### A table of effective electron mass and minimum direct gap for crystals that contain scandium

The effective electron mass and minimum direct gap given below for 12 crystals that contain scandium come from calculations with PBEsol in FLEUR. The mean atomic mass listed in the table is taken from the formula rather than from the calculations.

| crystal | mean atomic mass (u) | electron mass (mₑ) | minimum direct gap (eV) |
|---|---|---|---|
| Sc2AlGaN4 (P4/mmm) | 30.33 | 0.3 | 0.7 |
| Sc4InN5 (R-3m) | 36.47 | 0.4 | 1.3 |
| ScAlIn2N4 (R-3m) | 44.70 | 0.5 | 1.8 |
| Sc2Se3 (P-3m1) | 65.37 | 0.6 | 1.8 |
| ScInO3 (R3m) | 41.55 | 0.3 | 2.2 |
| ScNbO4 (Cmmm) | 33.64 | 0.8 | 2.2 |
| ScAl2InN4 (Pm) | 33.72 | 0.3 | 2.3 |
| LuMgScO4 (I4mm) | 44.03 | 0.7 | 3.0 |
| ScAl2InO6 (P-3m1) | 30.97 | 0.4 | 3.1 |
| LuScO3 (R3m) | 53.58 | 0.9 | 3.3 |
| Sc2AlGaO6 (R3) | 28.26 | 2.8 | 4.5 |
| NaScO2 (R-3m) | 24.99 | 1.1 | 4.7 |

Taken as a group, the 5 crystals that contain indium average 0.4 mₑ in effective electron mass, against 1.0 mₑ for all other entries. The minimum direct gap and the effective electron mass broadly rise together: a larger minimum direct gap usually comes with a larger effective electron mass. A counterexample is ScAl2InN4, whose minimum direct gap (2.3 eV) is larger than that of ScAlIn2N4 (1.8 eV) but whose effective electron mass (0.3 mₑ) is smaller than the value for ScAlIn2N4 (0.5 mₑ).

Some of these crystals exist only on paper, and calculations like these do not show which of them can be made.